### The maximum atomic spin moment and gap between filled and empty levels of point defects in crystals that contain oxygen

The table below lists the maximum atomic spin moment and gap between filled and empty levels of 12 point defects in crystals that contain oxygen, which I calculated with HSE06 in the unnamed code. These values rest on structures that had already been relaxed, using PBEsol rather than the present method.

| crystal | crystal structure | defect | max. spin moment of an atom (μB) | gap between filled and empty levels (eV) |
|---|---|---|---|---|
| Ca2GeO4 | P2_1/c | N-doped, cell of 28 atoms | 0.6 | 2.59 |
| CdSO4 | Pmn2_1 | N-doped, cell of 24 atoms | 0.5 | 2.61 |
| Sc2Si2O7 | C2/m | Sc vacancy, cell of 32 atoms | 0.5 | 0.65 |
| AlGaO3 | R32 | Al vacancy, cell of 39 atoms | 0.5 | 0.47 |
| ZrO2 | P2_1/c | Zr vacancy, cell of 23 atoms | 0.8 | 0.00 |
| ScAl3O6 | R3 | F-doped, cell of 40 atoms | 0.4 | 0.03 |
| Na3VO4 | I-42m | Hf-doped, +2.4% biaxial strain in the (001) plane, cell of 32 atoms | 0.2 | 0.66 |
| MgTaNbO6 | P-42_1m | Mg-on-Ta antisite, cell of 36 atoms | 0.6 | 0.33 |
| CdHClO | P6_3mc | Cd vacancy, cell of 31 atoms | 0.2 | 0.00 |
| MgZnO2 | R-3m | 6.25% Au, −1.5% biaxial strain in the (0001) plane | 0.5 | 0.00 |
| AlInCu2O4 | C2/m | In vacancy, −0.5% biaxial strain in the (001) plane, cell of 31 atoms | 0.4 | 0.00 |
| ScGaIn2O6 | R3 | Sc vacancy, cell of 39 atoms | 0.6 | 0.92 |

Here maximum atomic spin moment and gap between filled and empty levels do not follow each other in any obvious way.